Listed are 16 crystals that contain cobalt with their Fermi velocity, degree of spin polarisation near the Fermi level, maximum atomic spin moment and density of states near the Fermi level, all calculated with PBE as implemented in FLEUR. All crystal structures are those relaxed with PBEsol before the present runs.

```
crystal,structure,mean Fermi velocity (×10⁵ m/s),degree of spin polarisation (%),max. spin moment of an atom (μB),DOS within 0.2 eV of the Fermi level (states/eV per atom)
MnFeCoSn,F-43m,1.66,70.65,2.775,0.789
CoCu3,Cu3Au type,2.29,69.71,1.342,1.005
FeCo2Pd,P-6m2,2.51,67.81,2.482,1.086
FeCoNi,Imm2,2.51,67.94,2.543,1.097
Co2AgIr,Pmm2,2.58,38.15,1.850,1.035
Fe2CoNi,Cmmm,2.81,36.39,2.529,0.955
FeCoNiPt,Pmm2,2.83,60.60,2.790,0.997
CoAg3,Pmmm,2.85,69.90,1.733,0.963
Co3Pd,Fm-3m,2.91,73.96,1.921,1.034
Co3Rh,P-6m2,3.11,30.38,1.791,1.036
CoPt,Pmma,3.21,58.91,1.918,1.022
Co2AgIr,P4/mmm,3.41,51.27,1.880,1.102
CoRhRu,I4mm,3.75,2.27,0.832,1.287
CoPd,P-3m1,3.91,55.93,1.873,0.803
CoIr2,Immm,4.08,5.29,0.787,1.113
CoIr3,Pmmm,4.14,4.35,1.203,1.062
```

Where the Fermi velocity is higher, the degree of spin polarisation near the Fermi level is mostly lower. Co3Pd and FeCo2Pd go against this tendency: Co3Pd has the higher Fermi velocity (2.91 ×10⁵ m/s against 2.51 ×10⁵ m/s), yet its degree of spin polarisation near the Fermi level is higher (73.96 % against 67.81 %).

The mean degree of spin polarisation near the Fermi level is 24.77 % for the 4 crystals that contain iridium and 55.37 % for all others. With Fermi velocities of 2.81 ×10⁵ m/s and 2.85 ×10⁵ m/s, Fe2CoNi and CoAg3 are almost alike in Fermi velocity, yet their degrees of spin polarisation near the Fermi level differ clearly: 36.39 % against 69.90 %. Among these crystals, the highest degree of spin polarisation near the Fermi level belongs to Co3Pd and the lowest degree of spin polarisation near the Fermi level to CoRhRu.